# Calculated minimum direct gap, maximum zone-centre phonon frequency without LO shift and volume per atom of crystals that contain phosphorus

Table contents: minimum direct gap, maximum zone-centre phonon frequency without LO shift and volume per atom of 11 crystals that contain phosphorus, from PBEsol calculations performed with VASP.

\begin{tabular}{lrrrr}
\hline
crystal & structure & minimum direct gap (eV) & max. phonon at Γ, no LO shift (cm⁻¹) & volume per atom (Å³) \\
\hline
Ca2PH3O6 & P-62m & 1.29 & 3728.8 & 10.236 \\
CsPTeH2O3 & Cm & 2.67 & 2421.5 & 18.910 \\
Al2GaBP4 & Pmm2 & 0.70 & 631.3 & 17.945 \\
PdP2 & C2/c & 0.60 & 458.4 & 16.392 \\
Al3Ga2AsP4 & Cm & 1.83 & 437.4 & 20.785 \\
CuAu2PS4 & I-4 & 0.38 & 431.8 & 19.042 \\
Al3SbP2 & I-4m2 & 1.11 & 410.4 & 23.119 \\
AlIn3As3P & P3m1 & 0.22 & 410.2 & 26.106 \\
Ga2Sb2As3P & Pm & 0.79 & 368.5 & 25.614 \\
ScPdP & half-Heusler & 1.11 & 265.5 & 17.353 \\
CsCdP & P4/nmm & 0.41 & 247.7 & 28.695 \\
\hline
\end{tabular}

The maximum zone-centre phonon frequency without LO shift ranges from 247.7 cm⁻¹ for CsCdP to 3728.8 cm⁻¹ for Ca2PH3O6. Crystals with a higher maximum zone-centre phonon frequency without LO shift tend to have a smaller volume per atom. Compared with ScPdP, Al3Ga2AsP4 has a higher maximum zone-centre phonon frequency without LO shift (437.4 cm⁻¹ against 265.5 cm⁻¹), while its volume per atom is larger (20.785 Å³ against 17.353 Å³).